The table below lists the maximum gap near the Fermi level and change in volume per atom of 8 point defects in crystals that contain oxygen. I calculated all values with r2SCAN+D3(BJ)-ATM in the unnamed code.

```json
[
  {"crystal": "In2Si2O7", "crystal structure": "C2/m", "defect": "12.5% Nb", "max. gap near the Fermi level (eV)": 3.3, "change in volume (%)": 3.425},
  {"crystal": "ZnGeO3", "crystal structure": "R3c", "defect": "In-doped, cell of 40 atoms", "max. gap near the Fermi level (eV)": 2.1, "change in volume (%)": 3.416},
  {"crystal": "ZrO2", "crystal structure": "P2_1/c", "defect": "Y-doped, cell of 24 atoms", "max. gap near the Fermi level (eV)": 4.3, "change in volume (%)": 2.503},
  {"crystal": "InGaZnO4", "crystal structure": "R3m", "defect": "Ir-doped, cell of 28 atoms", "max. gap near the Fermi level (eV)": 0.5, "change in volume (%)": 2.012},
  {"crystal": "HfO2", "crystal structure": "Pbca", "defect": "12.5% Zr", "max. gap near the Fermi level (eV)": 4.5, "change in volume (%)": 0.271},
  {"crystal": "LiNbO3", "crystal structure": "R-3", "defect": "Ta-doped, cell of 40 atoms", "max. gap near the Fermi level (eV)": 4.4, "change in volume (%)": 0.066},
  {"crystal": "SrSiO3", "crystal structure": "cubic perovskite", "defect": "K-doped, cell of 40 atoms", "max. gap near the Fermi level (eV)": 3.9, "change in volume (%)": -0.139},
  {"crystal": "Ba2In2O5", "crystal structure": "Ima2", "defect": "Ge-doped, cell of 36 atoms", "max. gap near the Fermi level (eV)": 1.3, "change in volume (%)": -2.619}
]
```

The maximum gap near the Fermi level ranges from 0.5 eV for Ir-doped InGaZnO4 up to 4.5 eV for HfO2 with 12.5% Zr. Sorting the crystals by change in volume per atom does not bring their maximum gap near the Fermi level into any recognisable order.